Below are 9 films that contain zirconium with their surface energy and mean nearest-neighbour distance. The values come from PET-OMat-S calculations run in UPET.

```
crystal         crystal structure    film  surface energy (J/m²)  mean nearest-neighbour distance (Å)
ZrTe(010)                    Pnma   5.6 Å                  0.833                                 2.85
ZrFe6Ge4(0001)               R-3m   6.6 Å                  1.345                                 2.54
ZrSiGe(001)                  C2/c   6.8 Å                  1.430                                 2.64
ZrHfN2(001)                  Pmmn  11.0 Å                  1.475                                 2.25
ZrHfO4(010)                    Pc  15.1 Å                  1.679                                 2.07
ZrV2CN2(11-20)               P3m1   9.1 Å                  1.986                                 1.99
ZrTiSi2(010)               Pmc2_1  15.5 Å                  2.135                                 2.53
ZrN(110)                rock salt  11.4 Å                  2.269                                 2.22
ZrTiN2(010)                  C2/m  14.0 Å                  2.284                                 2.11
```

ZrTe(010) has the largest mean nearest-neighbour distance in the table, 2.85 Å. The smallest mean nearest-neighbour distance belongs to ZrV2CN2(11-20), at 1.99 Å. The mean nearest-neighbour distance mostly runs against the surface energy. A higher surface energy usually comes with a smaller mean nearest-neighbour distance. Not every crystal fits. ZrTiSi2(010) has the higher surface energy (2.135 J/m², against 1.679 J/m² for ZrHfO4(010)) but the larger mean nearest-neighbour distance (2.53 Å, against 2.07 Å). The tendency also fails for ZrN(110) and ZrV2CN2(11-20). With 2.269 J/m² against 1.986 J/m², ZrN(110) has the higher surface energy, but its mean nearest-neighbour distance is larger: 2.22 Å compared with 1.99 Å for ZrV2CN2(11-20).